Crystals of space group Pmmn: computed volume per atom and density of states near the Fermi level

Collected here are the volume per atom and density of states near the Fermi level of 8 crystals of space group Pmmn, as obtained from PBEsol calculations in VASP. Derived from the formula alone, the mean atomic mass is not a calculated result.

```
crystal  volume per atom (Å³)  mean atomic mass (u)  DOS within 0.2 eV of the Fermi level (states/eV per atom)
AlAg3                   16.17                    88                                                      0.305
NaMg                    27.14                    24                                                      0.444
GaInAs2                 24.47                    84                                                      0.554
Ni3Sb                   12.41                    74                                                      0.717
AlCu3                   11.98                    54                                                      0.316
TaNi3                   11.88                    89                                                      0.609
Ag3Sb                   18.63                   111                                                      0.227
HfTiC2                  11.11                    63                                                      0.149
```

As far as this table shows, the volume per atom cannot be told from the density of states near the Fermi level. With 27.14 Å³, NaMg shows the largest volume per atom of the set, whereas HfTiC2, at 11.11 Å³, shows the smallest volume per atom.